# Computed maximum gap near the Fermi level and maximum atomic spin moment across point defects in crystals that contain silicon

For each of 12 point defects in crystals that contain silicon, the table gives the maximum gap near the Fermi level and maximum atomic spin moment as calculated with LDA in GPAW. The crystal structures had been relaxed beforehand with PBEsol.

| crystal | crystal structure | defect | max. gap near the Fermi level (eV) | max. spin moment of an atom (μB) |
|---|---|---|---|---|
| ZnSiO3 | R32 | Cu-doped, cell of 40 atoms | 2.3 | 0.59 |
| SiGeN2O | Cm | Ge vacancy, cell of 29 atoms | 2.8 | 0.40 |
| Si3GeO8 | P-4 | As-doped, cell of 24 atoms | 2.1 | 0.32 |
| SiGeO4 | Cmmm | Ag-doped, −1.5% biaxial strain in the (001) plane, cell of 48 atoms | 2.1 | 0.32 |
| Si2GeO6 | C2 | 16.7% N | 3.3 | 0.29 |
| SiO2 | P3_221 | 16.7% N | 4.2 | 0.28 |
| TiSiO4 | Cmmm | N-doped, cell of 24 atoms | 0.6 | 0.19 |
| Si2N2O | Cmc2_1 | N vacancy, cell of 29 atoms | 1.9 | 0.17 |
| LaLuSi2O7 | C2 | 25% Al | 4.5 | 0.13 |
| Si3N4 | I-43d | Al-doped, cell of 28 atoms | 3.8 | 0.03 |
| SiC | wurtzite | C vacancy, cell of 47 atoms | 1.8 | 0.00 |
| TiSiC2 | P3m1 | C vacancy (next to 3 Si and 1 Ti), cell of 35 atoms | 0.5 | 0.00 |

The data show no evident relation between the maximum gap near the Fermi level and the maximum atomic spin moment. Averaged over the 9 crystals that contain oxygen, the maximum atomic spin moment is 0.30 μB. The remaining crystals average 0.01 μB.